# Worked example: surface energy, mean nearest-neighbour distance, electron affinity and band gap of films with (001) faces

Consider the 8 films with (001) faces in the table below, whose surface energy, mean nearest-neighbour distance, electron affinity and band gap have been obtained from PBE calculations run in the unnamed plane-wave code.

```
crystal       crystal structure    film  surface energy (J/m²)  mean nearest-neighbour distance (Å)  electron affinity (eV)  band gap (eV)
LiBr(001)             rock salt  16.5 Å                  0.096                               2.6755                     1.8          4.863
RbF(001)              rock salt  11.5 Å                  0.146                               2.8210                     0.8          4.845
RbCl(001)             rock salt  10.0 Å                  0.105                               3.3216                     1.3          4.684
CaBr2(001)               rutile   8.8 Å                  0.272                               2.8087                     2.4          4.266
RbBiO2(001)                C2/c   7.6 Å                  0.255                               2.2875                     2.3          2.080
TiO2(001)              I4_1/amd   9.7 Å                  1.037                               1.9441                     4.8          1.480
GaInO3(001)                C2/m  17.9 Å                  1.279                               1.9176                     5.9          0.503
Ba2MnO3(001)               C2/c   6.3 Å                  0.611                               2.1567                     1.7          0.346
```

The surface energy and the band gap tend to move in opposite directions: where the surface energy is higher, the band gap is usually smaller. One exception is RbF(001) compared with RbCl(001). Its surface energy of 0.146 J/m² exceeds the 0.105 J/m² of RbCl(001), while its band gap of 4.845 eV is larger than the 4.684 eV of RbCl(001). Of all the crystals in the table, LiBr(001) has the largest band gap, 4.863 eV, and Ba2MnO3(001) the smallest, 0.346 eV.